# Results for crystals that contain calcium: formation energy, density and mean nearest-neighbour distance

This entry records formation energy, density and mean nearest-neighbour distance of 12 crystals that contain calcium. The values were calculated with SevenNet-0, using SevenNet 0.13.0. Mean atomic masses were taken from the formulas and were not a result of the calculations.

| crystal | formation energy (eV/atom) | mean atomic mass (u) | density (g/cm³) | mean nearest-neighbour distance (Å) |
|---|---|---|---|---|
| BaCaLi2Zn2 (Amm2) | −0.140 | 53.7 | 3.430 | 2.995 |
| CaZn2Sb2 (P-3m1) | −0.459 | 82.9 | 5.226 | 2.826 |
| CaTiBePb2 (P4/nmm) | 0.003 | 102.3 | 7.301 | 2.761 |
| CaCuAuSn2 (P-1) | −0.420 | 107.6 | 7.677 | 2.758 |
| CaGe2 (R-3m) | −0.493 | 61.8 | 4.258 | 2.733 |
| CaCu2Sn2 (C2/m) | −0.335 | 80.9 | 6.210 | 2.724 |
| Ca2NF (R-3m) | −2.063 | 28.3 | 2.949 | 2.461 |
| CaZnO2 (R-3m) | −2.119 | 34.4 | 4.767 | 2.271 |
| Ca2ZrRuO6 (P4/mmm) | −2.371 | 36.8 | 4.577 | 2.155 |
| Ca2HfRuO6 (C2/m) | −2.589 | 45.6 | 6.061 | 2.088 |
| Ca3Cu2HgO6 (P2/m) | −1.661 | 45.3 | 5.747 | 2.080 |
| SrCaTi2O6 (P4mm) | −3.157 | 31.9 | 4.345 | 2.037 |

At the top of the range in formation energy stood CaTiBePb2 with 0.003 eV/atom, and at the bottom SrCaTi2O6 with −3.157 eV/atom. A tendency showed between mean nearest-neighbour distance and formation energy: the two mostly rose together. Against this tendency, CaZn2Sb2 had a larger mean nearest-neighbour distance than CaCu2Sn2 (2.826 Å and 2.724 Å) but a lower formation energy (−0.459 eV/atom and −0.335 eV/atom). Of the crystals listed, 5 contain oxygen. Their mean formation energy was −2.379 eV/atom, that of the others −0.558 eV/atom.